**Maximum shift of a host atom and density of states near the Fermi level of copper interstitials**

This table holds calculated maximum shift of a host atom and density of states near the Fermi level for 18 copper interstitials. The method was r2SCAN, and the unnamed program.

```
crystal     crystal structure                             defect  max. shift of a host atom (Å)  DOS within 0.4 eV of the Fermi level (states/eV per atom)
SnC                       R3m  Cu interstitial, cell of 33 atoms                           0.12                                                      0.114
Ag2Te                  P2_1/c  Cu interstitial, cell of 25 atoms                           0.35                                                      0.124
Sn                    diamond  Cu interstitial, cell of 33 atoms                           0.04                                                      0.134
AlBSb2                    R3m  Cu interstitial, cell of 29 atoms                           0.10                                                      0.134
CuAsS                    Pnma  Cu interstitial, cell of 25 atoms                           0.14                                                      0.146
Cd3Te2Se                   C2  Cu interstitial, cell of 25 atoms                           1.27                                                      0.160
AlIn5Sb4N2                 Pm  Cu interstitial, cell of 25 atoms                           0.26                                                      0.168
Ba2NbFeO6              P4/mmm  Cu interstitial, cell of 31 atoms                           0.43                                                      0.171
Al3Cu2                  P-3m1  Cu interstitial, cell of 46 atoms                           0.08                                                      0.222
MoO3                ReO3 type  Cu interstitial, cell of 33 atoms                           0.04                                                      0.240
BaCuAs               P6_3/mmc  Cu interstitial, cell of 25 atoms                           0.45                                                      0.255
ThCu2Si2               I4/mmm  Cu interstitial, cell of 26 atoms                           0.40                                                      0.290
Al4CuPt                  R-3m  Cu interstitial, cell of 25 atoms                           0.08                                                      0.308
TlCu2Te2               I4/mmm  Cu interstitial, cell of 26 atoms                           0.40                                                      0.340
Cu6SnO8                 Fm-3m  Cu interstitial, cell of 31 atoms                           0.06                                                      0.476
SnTe2                   Fd-3m  Cu interstitial, cell of 25 atoms                           0.09                                                      0.519
Zr5CuSn3             P6_3/mcm  Cu interstitial, cell of 37 atoms                           1.06                                                      0.651
Th2Cu                  I4/mcm  Cu interstitial, cell of 25 atoms                           0.83                                                      1.047
```

Within this set, the density of states near the Fermi level gives no clear indication of the maximum shift of a host atom.